Crystals of space group I4/m that contain oxygen: density and lattice parameter c

The density and lattice parameter c shown here were obtained from LDA+U calculations in SIESTA for 9 crystals of space group I4/m that contain oxygen.

| crystal | density (g/cm³) | c (Å) |
|---|---|---|
| Sr2ZrTiO6 | 5.453 | 8.0482 |
| Ca2TiPbO6 | 5.832 | 8.1092 |
| Sr2TiSnO6 | 5.878 | 8.0255 |
| Sr2ZrSnO6 | 6.037 | 8.2274 |
| Sr2HfTiO6 | 6.696 | 8.0010 |
| Sr2TiPbO6 | 6.738 | 8.2358 |
| Sr2HfSnO6 | 7.221 | 8.1860 |
| ZrTiPb2O6 | 8.427 | 8.0910 |
| HfTiPb2O6 | 9.679 | 8.0415 |

Of all the crystals in the table, HfTiPb2O6 had the highest density (9.679 g/cm³), and Sr2ZrTiO6 had the lowest density (5.453 g/cm³). Across the table, the lattice parameter c did not follow the density in any clear way. The series Sr2TiSnO6 5.878 g/cm³, Sr2ZrSnO6 6.037 g/cm³, Sr2HfSnO6 7.221 g/cm³ replaced one element by the member below it in the same group, and each replacement raised the density.